Films that contain copper: surface energy and mean nearest-neighbour distance

Using PET-OMAD-S+D3(BJ) as implemented in UPET, the surface energy and mean nearest-neighbour distance were computed for 8 films that contain copper. The table summarizes these values.

```
crystal         crystal structure   film  surface energy (J/m²)  mean nearest-neighbour distance (Å)
CuCl(110)             zinc blende  7.5 Å                   0.27                               2.2180
Cu2O(111)                   Pn-3m  9.8 Å                   1.28                               1.8163
TiCu4S4(001)                I-42m  5.2 Å                   0.88                               2.1813
GaCuSe2(110)                I-42d  9.9 Å                   0.68                               2.3462
InCuO2(10-10)                R-3m  3.8 Å                   1.43                               1.9049
CuScO2(11-20)                R-3m  4.8 Å                   1.58                               1.8571
CuInS2(110)                 I-42d  9.7 Å                   0.76                               2.2795
GaCuTeS(11-20)                R3m  6.0 Å                   0.62                               2.2952
```

Crystals with a larger mean nearest-neighbour distance tend to have a lower surface energy, although the relation is not strict. The comparison of GaCuSe2(110) with CuCl(110) runs against this pattern. Although GaCuSe2(110) has a larger mean nearest-neighbour distance (2.3462 Å versus 2.2180 Å), its surface energy of 0.68 J/m² is higher than that of CuCl(110) (0.27 J/m²). The values of mean nearest-neighbour distance span the interval between Cu2O(111), at 1.8163 Å, and GaCuSe2(110), at 2.3462 Å.